All values in the table below are results of calculations with PBEsol in Quantum ESPRESSO 7.5. They give the mean nearest-neighbour distance, density of states near the Fermi level and work function of 8 films that contain magnesium.

| crystal | crystal structure | film | mean nearest-neighbour distance (Å) | DOS within 0.2 eV of the Fermi level (states/eV per atom) | work function (eV) |
|---|---|---|---|---|---|
| MgGaN(100) | P4/nmm | 7.9 Å | 1.93 | 0.2 | 3.7 |
| MgSc2V2Cd(100) | Cmmm | 3.8 Å | 2.48 | 1.5 | 3.2 |
| MgScPd2(111) | – | 8 Å, Pd at the surface | 2.73 | 0.8 | 3.6 |
| YMgRu(010) | Cmcm | 9.1 Å | 2.75 | 1.1 | 3.4 |
| MgAu(110) | – | 9 Å, Mg at the surface | 2.79 | 0.4 | 4.0 |
| Li2MgTl(110) | Heusler | 9.4 Å | 2.94 | 0.4 | 3.6 |
| Li5Mg(11-20) | P-6m2 | 6.1 Å | 2.96 | 0.6 | 3.0 |
| MgPb2(11-20) | P-6m2 | 6.9 Å | 3.09 | 0.4 | 3.6 |

The work function and the density of states near the Fermi level tend to move in opposite directions across the table. An exception is YMgRu(010) compared with Li5Mg(11-20). Although YMgRu(010) has the larger work function, 3.4 eV against 3.0 eV, its density of states near the Fermi level of 1.1 states/eV per atom is higher than the 0.6 states/eV per atom of Li5Mg(11-20). The work function ranges from 3.0 eV for Li5Mg(11-20) to 4.0 eV for MgAu(110).